## Germanium-doped crystals: maximum gap near the Fermi level and distance to the site's neighbours

This covers 11 germanium-doped crystals. The maximum gap near the Fermi level and distance to the site's neighbours in the table were all obtained from r2SCAN calculations in the unnamed plane-wave code.

| crystal | crystal structure | defect | max. gap near the Fermi level (eV) | mean distance to neighbours (Å) |
|---|---|---|---|---|
| HgTe | zinc blende | Ge-doped, cell of 32 atoms | 0.3 | 2.88 |
| GaInHgTe4 | I-4 | Ge-doped, cell of 35 atoms | 0.7 | 2.73 |
| CdSe | wurtzite | Ge-doped, cell of 36 atoms | 0.7 | 2.71 |
| BaSrCd4P4 | C2/m | Ge-doped, cell of 30 atoms | 0.9 | 2.70 |
| CdS | wurtzite | Ge-doped, cell of 48 atoms | 0.6 | 2.66 |
| AlIn5As2P4 | Cm | Ge-doped, cell of 36 atoms | 0.9 | 2.56 |
| AlGa3As2P2 | Cm | Ge-doped, cell of 32 atoms | 1.4 | 2.47 |
| MgCu2SiS4 | Pmn2_1 | Ge-doped, cell of 32 atoms | 1.8 | 2.24 |
| Al3InN4 | P3m1 | Ge-doped, cell of 32 atoms | 1.5 | 1.90 |
| AlBiO3 | R3c | Ge-doped, cell of 40 atoms | 3.2 | 1.90 |
| Ta2O5 | Cmmm | Ge-doped, cell of 28 atoms | 1.8 | 1.90 |

Broadly, the crystals with a larger maximum gap near the Fermi level are the ones with a smaller distance to the site's neighbours, though there are exceptions. It doesn't hold for Ge-doped GaInHgTe4 and Ge-doped CdS. With 0.7 eV against 0.6 eV, Ge-doped GaInHgTe4 has the larger maximum gap near the Fermi level of the two, yet its distance to the site's neighbours (2.73 Å) is larger than that of Ge-doped CdS (2.66 Å). For the 3 crystals that contain cadmium, the mean distance to the site's neighbours is 2.69 Å. For all the others it is 2.32 Å.